Below are 9 films with (100) faces. For each one, VASP 6.6.1 calculations at the r2SCAN level give the density of states near the Fermi level and maximum atomic spin moment shown. A separate PBE relaxation fixed the crystal structures before this step.

| crystal | crystal structure | film | DOS within 0.2 eV of the Fermi level (states/eV per atom) | max. spin moment of an atom (μB) |
|---|---|---|---|---|
| Fe2CoNi2(100) | – | 7 Å, Co at the surface | 0.90 | 3.069 |
| PrAg2Si2(100) | I4/mmm | 4.2 Å | 0.88 | 2.122 |
| YTiSi(100) | P4/nmm | 10.1 Å | 0.55 | 0.899 |
| NaFeAs(100) | – | 8 Å, As at the surface | 0.54 | 2.556 |
| Fe2As(100) | P4/nmm | 5.5 Å | 0.53 | 2.865 |
| VAl3(100) | I4/mmm | 7.5 Å | 0.49 | 1.704 |
| CeAsS(100) | P4/nmm | 3.9 Å | 0.46 | 0.862 |
| CaTiBePb2(100) | P4/nmm | 6.7 Å | 0.40 | 0.825 |
| TiWO4(100) | Imm2 | 8.0 Å | 0.18 | 1.226 |

In general, a higher density of states near the Fermi level goes with a larger maximum atomic spin moment in this table. The tendency breaks for PrAg2Si2(100) and Fe2As(100). With 0.88 states/eV per atom against 0.53 states/eV per atom, the density of states near the Fermi level of PrAg2Si2(100) is higher, yet its maximum atomic spin moment (2.122 μB) is smaller than that of Fe2As(100) (2.865 μB).